We calculated the volume per atom and bulk modulus for 9 crystals of space group Cm that contain sulfur using PET-OMAD-S in UPET, and the results are gathered in the table.

```
crystal        volume per atom (Å³)  bulk modulus (GPa)
KNa3Ag8S6                     20.24                  40
ZnCd6S7                       23.86                  61
Cu2HgSiTeSeS2                 21.57                  65
Ge3TeSeS                      22.66                  42
Cu2HgGeTeSeS2                 22.23                  63
Nb2SbPS2                      18.64                  85
Mg5TeSe2S2                    20.22                  64
Au2HgSnSe3S                   25.54                  34
Cu2HgSnTeSeS2                 23.63                  61
```

Of all entries, Nb2SbPS2 has the highest bulk modulus (85 GPa) and Au2HgSnSe3S has the lowest bulk modulus (34 GPa). Crystals with a larger volume per atom tend to have a lower bulk modulus, though the trend has exceptions. Compare ZnCd6S7 with KNa3Ag8S6. The volume per atom is 23.86 Å³ for ZnCd6S7 and 20.24 Å³ for KNa3Ag8S6, so ZnCd6S7 has the larger volume per atom. Even so, its bulk modulus is higher: 61 GPa against 40 GPa. KNa3Ag8S6 and Mg5TeSe2S2 are almost equal in volume per atom, at 20.24 Å³ and 20.22 Å³. In bulk modulus they are clearly apart, at 40 GPa and 64 GPa.